Computed density, elastic constant C11 and estimated Vickers hardness across crystals of two elements

Here we present density, elastic constant C11 and estimated Vickers hardness for 13 crystals of two elements, all calculated with PET-MAD-S 1.6 in UPET.

| crystal | structure | density (g/cm³) | C11 (GPa) | estimated Vickers hardness (GPa) |
|---|---|---|---|---|
| Si3N4 | I-43d | 3.480 | 380 | 23.33 |
| Ge5C3 | P-43m | 5.773 | 221 | 14.33 |
| SnC | zinc blende | 6.742 | 203 | 12.84 |
| Ge3C | P-4m2 | 5.654 | 176 | 9.22 |
| Si5Sn | I-4m2 | 3.212 | 142 | 6.89 |
| Ge9C | R3m | 5.351 | 134 | 6.86 |
| Si3Sn | P-4m2 | 3.588 | 133 | 6.28 |
| Si7Sn | I-42m | 3.010 | 127 | 7.28 |
| SiGe | zinc blende | 3.905 | 124 | 7.16 |
| GaAs | zinc blende | 5.262 | 101 | 6.16 |
| Ge3Sn | P-4m2 | 5.376 | 97 | 4.34 |
| SiSn5 | P-3m1 | 5.256 | 76 | 3.29 |
| GeSn | P-3m1 | 5.392 | 72 | 3.25 |

The estimated Vickers hardness ranges from 3.25 GPa for GeSn to 23.33 GPa for Si3N4. As a general tendency, the estimated Vickers hardness is higher in crystals whose elastic constant C11 is higher. For Si5Sn and Si7Sn the pattern is reversed: Si5Sn leads in elastic constant C11 (142 GPa against 127 GPa), yet its estimated Vickers hardness is lower (6.89 GPa against 7.28 GPa). On average, the estimated Vickers hardness is 6.31 GPa for the 7 crystals that contain tin and 11.18 GPa for the others.